For 16 crystals that contain strontium, we calculated the maximum atomic spin moment, formation energy and volume per atom. The calculations used PBE+U and were carried out in VASP. Unlike the other columns, the mean atomic mass is not a calculated value. It is read off the formula.

| crystal | structure | max. spin moment of an atom (μB) | formation energy (eV/atom) | mean atomic mass (u) | volume per atom (Å³) |
|---|---|---|---|---|---|
| SrLaNi3O7 | Cm | 2.0 | -1.894 | 42.88 | 14.4 |
| Sr5V4O15 | P-3m1 | 0.0 | -2.876 | 36.74 | 12.3 |
| SrCr2SiO6 | Cc | 3.0 | -2.730 | 31.57 | 12.6 |
| Sr4Cr2InO9 | Fmm2 | 2.5 | -2.658 | 44.58 | 13.9 |
| SrFe2P4O14 | P-1 | 4.4 | -2.642 | 26.06 | 12.8 |
| Sr2YV3O9 | P1 | 1.8 | -2.995 | 37.40 | 12.2 |
| SrTaFeO5 | C2/c | 4.2 | -2.932 | 50.55 | 14.4 |
| SrMn4O6 | P-4m2 | 4.0 | -1.972 | 36.67 | 12.2 |
| SrMnTlO4 | P2_12_12_1 | 1.9 | -1.984 | 58.70 | 16.3 |
| BaSr3V2O8 | Cm | 1.0 | -2.987 | 45.00 | 14.2 |
| Sr5Cr2BiO10 | I4/mmm | 2.5 | -2.673 | 50.61 | 14.5 |
| Sr2VBiO6 | I4mm | 0.0 | -2.547 | 53.12 | 16.2 |
| Sr2FeNiO5 | Fmm2 | 4.2 | -2.156 | 41.09 | 14.0 |
| SrFeB3O7 | Cmme | 4.3 | -2.775 | 23.99 | 9.5 |
| Sr2YCr3O8 | P4/mmm | 2.8 | -2.821 | 39.15 | 12.8 |
| SrCo2Si2O8 | C2 | 3.1 | -2.519 | 29.97 | 14.7 |

- The volume per atom and the mean atomic mass mostly move together. A larger volume per atom usually comes with a higher mean atomic mass.
- The tendency does not hold for SrCo2Si2O8 and Sr4Cr2InO9. Of the two, SrCo2Si2O8 has the larger volume per atom, at 14.7 Å³ compared with 13.9 Å³. But its mean atomic mass of 29.97 u is lower than the 44.58 u of Sr4Cr2InO9.
- The volume per atom of Sr5Cr2BiO10 is 14.5 Å³, and that of SrCo2Si2O8 is 14.7 Å³. These are nearly the same. The mean atomic mass, 50.61 u against 29.97 u, is clearly not.